Sheets that contain selenium: band gap and effective hole mass

The following table reports calculated band gap and effective hole mass for 16 sheets that contain selenium. The calculations were made with GLLB-SC, and GPAW 26.7.0 was used throughout. These calculations start from structures that had been relaxed with r2SCAN.

```
crystal,band gap (eV),hole mass (mₑ)
ZrHf3SeS7,2.15,0.30
Ga8Te3SeS4,2.07,0.21
W2TeSe3,1.89,0.43
ScBiSb2Se6,1.59,1.02
ZrHf3Se8,1.43,0.22
PtSnSe3S,1.46,0.47
Mo2TeSe2S,1.87,0.62
In4Se3S,2.75,4.51
Al2TeSe,2.82,0.26
ZrHf3Se5S3,1.50,0.24
PtTeSe,1.32,0.68
Al8Te4SeS3,2.27,0.23
Ge2SeS3,0.72,0.37
W3MoTe2Se6,1.84,0.48
ZrHf3Se6S2,1.49,0.23
ScGeBiSe4,1.79,0.50
```

At the upper end of the range in effective hole mass stands In4Se3S, with 4.51 mₑ. At the lower end stands Ga8Te3SeS4, with 0.21 mₑ. For the crystals listed, knowledge of the band gap gives little indication of the effective hole mass.